# Table of maximum shift of a host atom and outward shift of the neighbours for oxygen vacancies in crystals that contain oxygen

For 10 oxygen vacancies in crystals that contain oxygen, maximum shift of a host atom and outward shift of the neighbours as calculated with MACE-MPA-0 using MACE.

```
crystal     crystal structure                                      defect  max. shift of a host atom (Å)  mean outward shift of neighbours (Å)
Mg2Zn2CdO5                R3m  O vacancy (next to 4 Mg), cell of 29 atoms                           0.09                                  0.05
Zn3GaInO6                 R3m   O vacancy (site 2 of 6), cell of 32 atoms                           0.30                                 −0.10
Hf3WO8                   Amm2   O vacancy (site 6 of 6), cell of 23 atoms                           0.65                                 −0.07
Mg5ZnO6                    Cm   O vacancy (site 5 of 6), cell of 35 atoms                           0.04                                  0.00
MgZnO2                   P3m1   O vacancy (site 5 of 6), cell of 47 atoms                           0.31                                 −0.23
TiVO3                     R3c                 O vacancy, cell of 39 atoms                           0.12                                 −0.01
HfO2                   P2_1/c   O vacancy (4-fold site), cell of 23 atoms                           0.11                                  0.05
LiFePHO5                  P-1   O vacancy (site 5 of 5), cell of 35 atoms                           0.87                                  0.13
Y2VGaO7                    Cm   O vacancy (site 1 of 5), cell of 32 atoms                           0.52                                  0.07
MgZn4O5                   R3m   O vacancy (site 2 of 5), cell of 29 atoms                           0.30                                 −0.09
```

The O vacancy in LiFePHO5 tops the table in outward shift of the neighbours with 0.13 Å, and the O vacancy in MgZnO2 comes last with −0.23 Å. No clear link between outward shift of the neighbours and maximum shift of a host atom appears here. Crystals that contain zinc (5 of them) average −0.07 Å in outward shift of the neighbours, against 0.03 Å for the others.